**Calculated gap between filled and empty levels and defect formation energy for bromine vacancies**

We used VASP 6.6.1 with r2SCAN to calculate the gap between filled and empty levels and defect formation energy of 9 bromine vacancies, and the table summarizes what came out.

| crystal | crystal structure | defect | gap between filled and empty levels (eV) | defect formation energy (eV) |
|---|---|---|---|---|
| CsVBr3 | P6_3/mmc | Br vacancy, cell of 29 atoms | 1.45 | 3.721 |
| CaBr2 | – | Br vacancy, sheet, cell of 35 atoms | 1.43 | 4.461 |
| Li6PBrO5 | F-43m | Br vacancy, cell of 51 atoms | 1.06 | 4.714 |
| LiBr | wurtzite | Br vacancy, cell of 35 atoms | 1.02 | 0.954 |
| Cs2PtBr6 | Fm-3m | Br vacancy, cell of 35 atoms | 0.85 | 1.501 |
| Cs2ScCoBr6 | P-3m1 | Br vacancy, cell of 29 atoms | 0.83 | 3.683 |
| Cs2BrCl | P4/mmm | Br vacancy, cell of 31 atoms | 0.70 | 4.561 |
| K2BrCl | P4/mmm | Br vacancy, cell of 31 atoms | 0.58 | 4.608 |
| CuAgBr2 | P-4m2 | Br vacancy, cell of 31 atoms | 0.00 | 2.164 |

The gap between filled and empty levels does not follow the defect formation energy in any evident way here. At one end of the range sits the Br vacancy in CsVBr3, whose gap between filled and empty levels is 1.45 eV, and at the other end sits the Br vacancy in CuAgBr2, with 0.00 eV. The defects are neutral, and their energies are for atoms exchanged with the pure elements.